### Results for crystals that contain palladium: bulk modulus and density

For 6 crystals that contain palladium, I calculated the bulk modulus and density with r2SCAN as implemented in VASP. The results are collected in the following table.

```
crystal             bulk modulus (GPa)  density (g/cm³)
PdPt3 (Cu3Au type)              252.78             18.9
PdSi (CsCl type)                166.28              8.0
Au3Pd (Cu3Au type)              160.09             17.2
AuPd2Sn (P4/mmm)                153.95             12.9
PdPtS2 (I4_122)                 126.78              8.1
PdSe2 (Pa-3)                     92.37              7.2
```

The lowest density in this set is that of PdSe2 (7.2 g/cm³), and the highest is that of PdPt3 (18.9 g/cm³). As a rule, though with some exceptions, I find a higher density for crystals whose bulk modulus is higher. For PdSi and AuPd2Sn, the trend is reversed: PdSi has the higher bulk modulus of the two (166.28 GPa and 153.95 GPa), but the density of PdSi (8.0 g/cm³) is lower than that of AuPd2Sn (12.9 g/cm³).